Using SIESTA at the PW91 level, we calculated the electron affinity, minimum direct gap and ionisation energy of 9 films that contain indium. The results are tabulated below. The crystal structures were relaxed beforehand with PBEsol.

| crystal | crystal structure | film | electron affinity (eV) | minimum direct gap (eV) | ionisation energy (eV) |
|---|---|---|---|---|---|
| AlInSi2O7(001) | – | 9 Å, In at the surface | 2.788 | 2.19 | 4.98 |
| AlIn2P3(100) | I-4m2 | 4.1 Å | 3.515 | 2.03 | 5.36 |
| Al2GaIn2As5(010) | Cm | 4.1 Å | 3.526 | 1.92 | 5.30 |
| Ga2In2As3P(010) | Cm | 4.1 Å | 3.498 | 1.88 | 5.24 |
| In2SbP(11-20) | P3m1 | 8.7 Å | 3.655 | 1.21 | 4.87 |
| YSc2InN4(100) | I-4m2 | 9.3 Å | 2.482 | 1.02 | 3.50 |
| InAs(110) | zinc blende | 10.8 Å | 4.075 | 0.76 | 4.84 |
| GaInN2(010) | Pmc2_1 | 11.7 Å | 4.386 | 0.62 | 5.00 |
| Al5In2N7(110) | – | 11 Å, In at the surface | 3.946 | 0.53 | 4.48 |

In terms of electron affinity, the extremes are GaInN2(010) (4.386 eV) and YSc2InN4(100) (2.482 eV). On the whole, the electron affinity tends to fall as the minimum direct gap rises. Compare AlIn2P3(100) with YSc2InN4(100): the former has the larger minimum direct gap, at 2.03 eV against 1.02 eV, but its electron affinity of 3.515 eV is larger than the 2.482 eV of YSc2InN4(100).